Volume per atom, Young's modulus and longitudinal speed of sound across crystals of three elements

For 9 crystals of three elements we have calculated the volume per atom, Young's modulus and longitudinal speed of sound with SevenNet-0, using SevenNet, and the results are collected in the following table.

| crystal | volume per atom (Å³) | Young's modulus (GPa) | longitudinal speed of sound (km/s) |
|---|---|---|---|
| HfTi2N3 (R32) | 10.58 | 319.32 | 7.3 |
| LaSbO4 (Cmc2_1) | 14.06 | 156.24 | 5.7 |
| ZrGeO4 (P4/nbm) | 10.74 | 190.83 | 7.3 |
| SnSiO4 (Pmmm) | 10.36 | 279.49 | 8.0 |
| Be4CdCu (F-43m) | 10.48 | 101.45 | 5.7 |
| HfWO5 (C2/m) | 14.50 | 175.48 | 6.2 |
| Cd5S4O (I-4m2) | 24.19 | 41.73 | 4.0 |
| HfGeO4 (C2/m) | 13.10 | 111.59 | 5.4 |
| Nb6AlIn (Pm-3) | 18.42 | 132.04 | 5.3 |

The table suggests that the longitudinal speed of sound generally follows the Young's modulus: crystals whose Young's modulus is higher mostly have a longitudinal speed of sound that is higher too. Nb6AlIn is one case that doesn't fit. Its Young's modulus of 132.04 GPa is higher than the 101.45 GPa of Be4CdCu. Its longitudinal speed of sound of 5.3 km/s is lower than the 5.7 km/s of Be4CdCu. The longitudinal speed of sound ranges from 4.0 km/s for Cd5S4O up to 8.0 km/s for SnSiO4.